Each row is one of 11 crystals of four elements. The columns give the effective electron mass, refractive index at 589 nm, volume per atom and formation energy. These are calculated values (r2SCAN, VASP 6.6.1).

| crystal | electron mass (mₑ) | refractive index at 589 nm | volume per atom (Å³) | formation energy (eV/atom) |
|---|---|---|---|---|
| La2AlGaO6 (R-3) | 1.196 | 2.13 | 11.3 | −3.35 |
| K2TaNbO6 (R3m) | 0.578 | 2.37 | 12.9 | −2.89 |
| HfSnPb2O6 (P4/mmm) | 0.299 | 2.50 | 13.8 | −2.21 |
| Sc2In2N3F3 (C2) | 0.404 | 2.48 | 13.6 | −2.00 |
| InGaZnO4 (R3m) | 0.222 | 2.05 | 11.7 | −1.90 |
| CaMg2AsN (P4/mmm) | 0.065 | 3.29 | 17.1 | −1.02 |
| CaMg2SbN (P4/mmm) | 0.103 | 3.46 | 18.6 | −0.92 |
| AlGa2Ag3S6 (P31m) | 0.372 | 3.31 | 18.7 | −0.61 |
| Ga4InAg3S8 (P4/m) | 0.538 | 3.02 | 21.1 | −0.58 |
| AlGa4In3As8 (Pm) | 0.039 | 3.80 | 24.8 | −0.42 |
| ZnBeSn2As4 (I-42m) | 0.130 | 4.24 | 23.8 | −0.26 |

Crystals with a larger volume per atom tend to have a higher refractive index at 589 nm as well. The trend is not strict. For Ga4InAg3S8 the volume per atom is 21.1 Å³, for CaMg2SbN it is 18.6 Å³. So Ga4InAg3S8 has the larger volume per atom. But the refractive index at 589 nm of Ga4InAg3S8 (3.02) is lower than that of CaMg2SbN (3.46).

ZnBeSn2As4 has the highest refractive index at 589 nm in the table, with 4.24. InGaZnO4 has the lowest refractive index at 589 nm, with 2.05. 3 crystals in the table contain arsenic. Their mean refractive index at 589 nm is 3.78. For the others, the mean is 2.67.